### Calculated elastic constant C11, Debye temperature and Young's modulus of crystals of space group R-3m

We report here the elastic constant C11, Debye temperature and Young's modulus of 18 crystals of space group R-3m. Each value comes from a MACE-MPA-0 calculation run in MACE.

| crystal | C11 (GPa) | elastic Debye temperature (K) | Young's modulus (GPa) |
|---|---|---|---|
| Cd3BiO8 | 31.48 | 210 | 35.8 |
| Sn2Se3S | 68.06 | 217 | 50.4 |
| LiPO2 | 94.92 | 437 | 63.0 |
| CaLaPO | 96.80 | 323 | 81.3 |
| CaZrP2 | 153.99 | 455 | 134.1 |
| LaCuPO | 174.09 | 363 | 124.8 |
| CoNiGe4 | 175.20 | 318 | 110.4 |
| Li2NbFe3O8 | 181.03 | 522 | 134.9 |
| LiInO2 | 219.58 | 408 | 111.4 |
| TaNbGe2 | 222.17 | 306 | 148.5 |
| Cu3Rh | 258.35 | 365 | 165.1 |
| Hf5P4C | 260.09 | 366 | 205.8 |
| Mg4Zn3O7 | 290.65 | 626 | 205.1 |
| NiCu2Pt | 296.65 | 329 | 173.8 |
| InFe2Co4Si | 343.05 | 449 | 211.2 |
| Zr3Hf4N7 | 430.48 | 501 | 331.6 |
| Hf3Si3N8 | 435.57 | 625 | 352.6 |
| TaNbB2 | 526.47 | 625 | 470.8 |

- Of all entries, Cd3BiO8 shows the lowest Young's modulus, 35.8 GPa, and TaNbB2 the highest, 470.8 GPa.
- When the crystals are compared pairwise, the one with the higher Young's modulus mostly has the higher elastic constant C11 too.
- Against this trend, CaZrP2 has a higher Young's modulus than CoNiGe4 (134.1 GPa versus 110.4 GPa), and still the elastic constant C11 of CaZrP2 is lower: 153.99 GPa against 175.20 GPa.
- Averaged over the 3 crystals that contain hafnium, the Young's modulus is 296.7 GPa. For the remaining crystals the average is 148.0 GPa.